Calculated substitution energy and distance to the site's neighbours of point defects in crystals that contain antimony

The substitution energy and distance to the site's neighbours of 10 point defects in crystals that contain antimony are collected here. Each value is the result of a calculation with r2SCAN in VASP 6.6.1.

```
crystal,crystal structure,defect,substitution energy (eV),mean distance to neighbours (Å)
AlGa2SbAs2,P3m1,"Si-doped, cell of 24 atoms",1.657,2.42
InSb,zinc blende,"N-doped, cell of 32 atoms",1.647,2.26
Al5InSb3As3,P3m1,"Si-doped, cell of 48 atoms",1.621,2.43
PtSb2,Pa-3,"Co-doped, cell of 24 atoms",1.592,2.58
AlGa2In2Sb5,Imm2,"Pb-doped, cell of 30 atoms",1.026,2.96
AlIn4Sb4As,R3m,"Cd-doped, cell of 30 atoms",0.639,2.78
In4SbP3,P-43m,"S-doped, cell of 32 atoms",0.004,2.68
AlGaSbAs,R3m,"Se-doped, cell of 28 atoms",-0.004,2.56
Sb4Te3Se3,–,"Cl-doped, sheet, cell of 20 atoms",-0.129,3.15
Ga2SbP,P3m1,"Mg-doped, cell of 36 atoms",-0.739,2.61
```

Where the distance to the site's neighbours is larger, the substitution energy is mostly lower. Compare Pb-doped AlGa2In2Sb5 with Se-doped AlGaSbAs. With 2.96 Å against 2.56 Å, Pb-doped AlGa2In2Sb5 has the larger distance to the site's neighbours. Its substitution energy, however, is higher, at 1.026 eV against -0.004 eV. The tendency also fails for Cd-doped AlIn4Sb4As and Mg-doped Ga2SbP. With 2.78 Å against 2.61 Å, Cd-doped AlIn4Sb4As has the larger distance to the site's neighbours, but its substitution energy is higher: 0.639 eV compared with -0.739 eV for Mg-doped Ga2SbP.

The defects carry no charge. Atoms removed or added are exchanged with the pure elements.